The table below lists the volume per atom, minimum optical phonon frequency, maximum zone-centre phonon frequency without LO shift and formation energy of 9 crystals that contain niobium, as calculated with MACE-MPA-0 in MACE.

<table>
<tr><th>crystal</th><th>volume per atom (Å³)</th><th>min. optical phonon at Γ (cm⁻¹)</th><th>max. phonon at Γ, no LO shift (cm⁻¹)</th><th>formation energy (eV/atom)</th></tr>
<tr><td>MgNb2O6 (P4_2/mnm)</td><td>11.91</td><td>-114.40</td><td>838.56</td><td>-2.780</td></tr>
<tr><td>K2NbSbO6 (P4/mmm)</td><td>13.16</td><td>-146.38</td><td>744.80</td><td>-2.126</td></tr>
<tr><td>Nb2MoN3 (Immm)</td><td>10.96</td><td>-180.28</td><td>562.87</td><td>-0.652</td></tr>
<tr><td>TiTaNb5N7 (Cm)</td><td>10.80</td><td>46.31</td><td>545.94</td><td>-1.078</td></tr>
<tr><td>K2TaNbS6 (Pmm2)</td><td>25.28</td><td>21.86</td><td>444.01</td><td>-0.994</td></tr>
<tr><td>Nb2WMo2 (Fmm2)</td><td>16.72</td><td>71.38</td><td>233.43</td><td>-0.045</td></tr>
<tr><td>NbPt2 (Immm)</td><td>16.29</td><td>89.45</td><td>176.84</td><td>-0.708</td></tr>
<tr><td>Nb2AgRu (P4/mmm)</td><td>17.03</td><td>67.30</td><td>158.70</td><td>0.008</td></tr>
<tr><td>Ta3Nb3Sn2 (Pmm2)</td><td>18.77</td><td>61.62</td><td>157.91</td><td>-0.131</td></tr>
</table>

The largest volume per atom in the table was that of K2TaNbS6 (25.28 Å³), and the smallest was that of TiTaNb5N7 (10.80 Å³). A smaller volume per atom was usually found in the crystals whose maximum zone-centre phonon frequency without LO shift was higher. This tendency did not hold for MgNb2O6 and TiTaNb5N7. Although MgNb2O6 had the higher maximum zone-centre phonon frequency without LO shift (838.56 cm⁻¹ against 545.94 cm⁻¹), its volume per atom of 11.91 Å³ was larger than the 10.80 Å³ of TiTaNb5N7.

Where the table gave a phonon frequency below zero, this was to be read as an imaginary frequency, and it showed that the structure was unstable in this form. The calculations said nothing about whether all of these crystals could be made. Several of them had only been proposed on paper.